### Results for crystals that contain antimony: effective electron mass, mean nearest-neighbour distance and effective hole mass

We calculate effective electron mass, mean nearest-neighbour distance and effective hole mass for 8 crystals that contain antimony with PBE, using Quantum ESPRESSO 7.5, and list them below. The formula alone fixes the mean atomic mass, so no calculation enters that column. The calculations say nothing about whether all these crystals can be made, and some of them are known only on paper.

| crystal | mean atomic mass (u) | electron mass (mₑ) | mean nearest-neighbour distance (Å) | hole mass (mₑ) |
|---|---|---|---|---|
| TaSbO5 (Cmmm) | 54.7 | 0.3 | 1.920 | 2.306 |
| CaMg2Sb2 (P-3m1) | 66.4 | 0.3 | 2.948 | 0.211 |
| Tl3SbS3 (R3m) | 118.7 | 0.4 | 2.720 | 0.493 |
| Pb2SbBr (P3m1) | 154.0 | 0.4 | 3.127 | 0.480 |
| Li2NbSbO6 (R-3) | 32.5 | 0.7 | 1.984 | 2.220 |
| Ti2AgSbO6 (R3) | 42.1 | 1.3 | 1.987 | 1.539 |
| Zr4Co4Bi3Sb (P-43m) | 112.4 | 1.7 | 2.667 | 1.218 |
| ZrCoSb (half-Heusler) | 90.6 | 1.7 | 2.639 | 1.255 |

The largest effective hole mass belongs to TaSbO5 (2.306 mₑ), the smallest to CaMg2Sb2 (0.211 mₑ). As a rule, where the mean nearest-neighbour distance is larger, the effective hole mass is smaller. Not every pair follows the rule. The mean nearest-neighbour distance of Pb2SbBr is larger than that of CaMg2Sb2, 3.127 Å against 2.948 Å, yet its effective hole mass, 0.480 mₑ, is larger than that of CaMg2Sb2, 0.211 mₑ.